For 11 crystals that contain silver, we calculated the volume per atom, longitudinal speed of sound, density and shear modulus with PET-MAD-S 1.6, running UPET. Here is what came out.

| crystal | volume per atom (Å³) | longitudinal speed of sound (km/s) | density (g/cm³) | shear modulus (GPa) |
|---|---|---|---|---|
| CuAgBr2 (P-4m2) | 26.1 | 2.90 | 5.3 | 3.35 |
| ScInAg2S4 (I-4) | 24.4 | 3.95 | 4.3 | 9.49 |
| Na3Ag5Se4 (P-43m) | 22.8 | 3.24 | 5.6 | 10.91 |
| Ag3AsSe4 (Pmn2_1) | 25.2 | 3.02 | 5.9 | 11.37 |
| Ag6SnBi (Pmm2) | 19.7 | 3.20 | 10.3 | 15.95 |
| In2Ag7Au2Sn (Amm2) | 19.1 | 3.03 | 10.8 | 16.86 |
| RbKAlAgF6 (F-43m) | 14.9 | 4.45 | 4.2 | 19.20 |
| YAg (Cmcm) | 24.7 | 3.69 | 6.6 | 20.49 |
| Ag3Pt (I4/mmm) | 16.7 | 3.50 | 12.9 | 33.77 |
| YScAg2S4 (Cmm2) | 20.6 | 4.95 | 4.8 | 35.59 |
| AlAgMo2O8 (P2/c) | 11.4 | 5.45 | 5.5 | 39.21 |

None of the other crystals reaches the longitudinal speed of sound of AlAgMo2O8, which is 5.45 km/s, and none goes below that of CuAgBr2, which is 2.90 km/s. On the whole, the shear modulus follows the longitudinal speed of sound upward, although some crystals may not fit the trend. ScInAg2S4 and In2Ag7Au2Sn go against this. The longitudinal speed of sound of ScInAg2S4 is higher (3.95 km/s versus 3.03 km/s), but its shear modulus, 9.49 GPa, is lower than the 16.86 GPa of In2Ag7Au2Sn.